This table gives the minimum direct gap and volume per atom of 7 crystals of three elements as calculated with r2SCAN in VASP 6.6.1.

| crystal | structure | minimum direct gap (eV) | volume per atom (Å³) |
|---|---|---|---|
| Sr2ZnAs2 | I4/mmm | 1.030 | 32.0 |
| Ca5TeSe4 | I4/m | 2.848 | 27.5 |
| Ba3CdO4 | Amm2 | 0.581 | 20.1 |
| BaAu2O4 | I4_1/a | 1.831 | 15.4 |
| Na3ScF6 | P2_1/c | 7.934 | 12.8 |
| Sc2ZnO4 | R3m | 3.541 | 12.3 |
| YAsO4 | I4_1/a | 4.757 | 11.7 |

In the minimum direct gap column, the top value is found for Na3ScF6 and the bottom value for Ba3CdO4, 7.934 eV and 0.581 eV respectively. The minimum direct gap and the volume per atom move mostly in opposite directions: a larger minimum direct gap usually goes with a smaller volume per atom. Compare Sr2ZnAs2 with Ba3CdO4: although Sr2ZnAs2 has the larger minimum direct gap, 1.030 eV as opposed to 0.581 eV, its volume per atom (32.0 Å³) is larger than that of Ba3CdO4 (20.1 Å³).